Crystals of space group P3m1: calculated shear modulus, volume per atom, elastic constant C13 and density

The shear modulus, volume per atom, elastic constant C13 and density of 12 crystals of space group P3m1 were determined by MACE-MPA-0 calculations in MACE and are presented below.

| crystal | shear modulus (GPa) | volume per atom (Å³) | C13 (GPa) | density (g/cm³) |
|---|---|---|---|---|
| MnSnSbN | 8.12 | 21.120 | 37.7 | 6.082 |
| Hf3Al2MoN2 | 79.19 | 14.969 | 117.4 | 9.892 |
| Ge11Sn | 36.50 | 24.292 | 38.8 | 5.227 |
| TaCoNi3Ge | 60.19 | 12.391 | 149.3 | 10.913 |
| TaW2Mo3C6 | 164.20 | 10.489 | 270.1 | 11.986 |
| SiGePb | 16.15 | 27.982 | 34.1 | 6.091 |
| Pd5Pt3Si4 | 52.71 | 15.380 | 125.4 | 11.064 |
| MnFe2Ni | 72.96 | 11.058 | 48.1 | 8.459 |
| MgCdHg8Se10 | 12.88 | 30.591 | 26.4 | 6.870 |
| ZrWN | 43.24 | 13.834 | 147.8 | 11.566 |
| TaMo7N8 | 164.53 | 10.131 | 291.0 | 9.882 |
| Zn2CuO3 | 28.64 | 12.247 | 85.6 | 5.476 |

With some exceptions, the crystals with a higher elastic constant C13 also show a higher shear modulus. One departure from the trend concerns ZrWN and MnFe2Ni: the elastic constant C13 of ZrWN is higher (147.8 GPa versus 48.1 GPa), yet its shear modulus (43.24 GPa) is lower than that of MnFe2Ni (72.96 GPa).

Separating the 3 crystals that contain tantalum from the rest gives mean elastic constant C13 values of 236.8 GPa and 73.5 GPa, respectively. The highest elastic constant C13 in the table, 291.0 GPa, belongs to TaMo7N8, and the lowest, 26.4 GPa, to MgCdHg8Se10.